Results for crystals that contain titanium: densities of states near the Fermi level

Here we have 12 crystals that contain titanium. Their densities of states near the Fermi level were computed with PBEsol, using PySCF. The geometries come from an earlier relaxation with PBE. The formula alone gives the mean atomic mass, so that column does not depend on the calculations.

| crystal | DOS within 0.2 eV of the Fermi level (states/eV per atom) | mean atomic mass (u) |
|---|---|---|
| TiCo (CsCl type) | 1.411 | 53 |
| TiNi (P4/mmm) | 1.385 | 53 |
| TiNi (CsCl type) | 1.366 | 53 |
| YTiSi (P4/nmm) | 1.065 | 55 |
| TiS (rock salt) | 1.016 | 40 |
| LuTiSi (P4/nmm) | 0.888 | 84 |
| TiFe (CsCl type) | 0.288 | 52 |
| ZrTiN2 (P-6m2) | 0.284 | 42 |
| TiAlBi2O6 (P4/mmm) | 0.280 | 59 |
| Ba2TiWO6 (P4/mmm) | 0.275 | 60 |
| Ba2TiMoO6 (P4/mmm) | 0.267 | 51 |
| TiRu (CsCl type) | 0.245 | 74 |

Of all entries, TiCo has the highest density of states near the Fermi level, at 1.411 states/eV per atom, and TiRu the lowest, at 0.245 states/eV per atom. The mean atomic mass and the density of states near the Fermi level appear to vary independently across this table. A mean density of states near the Fermi level of 0.274 states/eV per atom holds for the 3 crystals that contain oxygen, while the rest average 0.883 states/eV per atom.